Listed below are 9 crystals of two elements with their shear modulus, Fermi velocity and basal-plane product of resistivity and mean free path, all calculated in VASP 6.6.1 with PBEsol.

```
crystal  structure  shear modulus (GPa)  mean Fermi velocity (×10⁵ m/s)  basal-plane product of resistivity and mean free path (×10⁻¹⁶ Ω m²)
TaNi3       I4/mmm                103.9                            4.42                                                                12.15
LiPd       WC type                 38.7                            7.49                                                                 7.63
InMo3       P4/mmm                 76.0                            3.31                                                                13.30
VB2         P6/mmm                256.9                            5.01                                                                 7.61
CrC        WC type                264.5                            3.78                                                                15.02
Li2Pt       P6/mmm                 32.8                            8.02                                                                25.33
TiMo3         R-3m                 84.0                            5.47                                                                 7.76
FePd3       P4/mmm                 77.7                            4.54                                                                 5.79
Nb2Si    CdI2 type                 43.1                            5.73                                                                10.13
```

A higher shear modulus mostly goes with a lower Fermi velocity. Compared with InMo3, VB2 has the higher shear modulus (256.9 GPa against 76.0 GPa) and still the higher Fermi velocity (5.01 ×10⁵ m/s against 3.31 ×10⁵ m/s). Of the crystals listed, CrC has the highest shear modulus, at 264.5 GPa, and Li2Pt the lowest, at 32.8 GPa.